Below are 6 films that contain tellurium with their electron affinity and band gap. All values were calculated in PySCF at the PW91 level. Structures were relaxed beforehand with r2SCAN.

\begin{tabular}{lrrrr}
\hline
crystal & crystal structure & film & electron affinity (eV) & band gap (eV) \\
\hline
Cd2HgTeS2(11-20) & P3m1 & 6.4 Å & 4.279 & 1.30 \\
Pb4TeSeS2(100) & C2/m & 14.1 Å & 4.087 & 1.23 \\
SrSnTe2(001) & – & 13 Å, Sn at the surface & 3.847 & 0.64 \\
SrCaTe2(001) & – & 13 Å, Ca at the surface & 2.388 & 2.06 \\
BaSrTe2(001) & – & 13 Å, Ba at the surface & 2.117 & 1.54 \\
SrTe(001) & – & 13 Å, Sr at the surface & 2.086 & 2.06 \\
\hline
\end{tabular}

Where the band gap is larger, the electron affinity tends to be smaller. The trend fails for Cd2HgTeS2(11-20) and SrSnTe2(001). Although the band gap of Cd2HgTeS2(11-20) is larger (1.30 eV, against 0.64 eV), its electron affinity is larger, at 4.279 eV against 3.847 eV.